# Results for crystals of space group P31m that contain nitrogen: lattice parameter c and electronic permittivity

The table below collects the lattice parameter c and electronic permittivity of 9 crystals of space group P31m that contain nitrogen, all of which were calculated with PBEsol in Quantum ESPRESSO.

```json
[
  {"crystal": "Al6P5N", "c (Å)": 6.090, "electronic relative permittivity": 8.4},
  {"crystal": "Y3Al2InN6", "c (Å)": 5.436, "electronic relative permittivity": 6.7},
  {"crystal": "ScAl2In3N6", "c (Å)": 5.426, "electronic relative permittivity": 6.4},
  {"crystal": "AlIn2Si3C3N3", "c (Å)": 5.316, "electronic relative permittivity": 6.7},
  {"crystal": "Al2Ga3InN6", "c (Å)": 5.199, "electronic relative permittivity": 5.7},
  {"crystal": "Al2InSi3C3N3", "c (Å)": 5.165, "electronic relative permittivity": 6.3},
  {"crystal": "Al5GaN6", "c (Å)": 5.029, "electronic relative permittivity": 4.8},
  {"crystal": "ScAl2B3N6", "c (Å)": 4.725, "electronic relative permittivity": 5.8},
  {"crystal": "Al2GaB3N6", "c (Å)": 4.716, "electronic relative permittivity": 5.1}
]
```

The highest electronic permittivity in the table is found for Al6P5N, namely 8.4, and the lowest for Al5GaN6, namely 4.8. There is a general tendency for the electronic permittivity to increase along with the lattice parameter c: a larger lattice parameter c usually goes together with a higher electronic permittivity. An exception can be seen in ScAl2In3N6 compared with AlIn2Si3C3N3, since ScAl2In3N6 has a larger lattice parameter c (5.426 Å as opposed to 5.316 Å) but a lower electronic permittivity (6.4 as opposed to 6.7). Averaging the electronic permittivity separately gives 5.2 for the 3 crystals that contain gallium and 6.7 for the rest of the table.

Whether all of these crystals can be prepared is not something these calculations reveal, and several of them exist so far only on paper.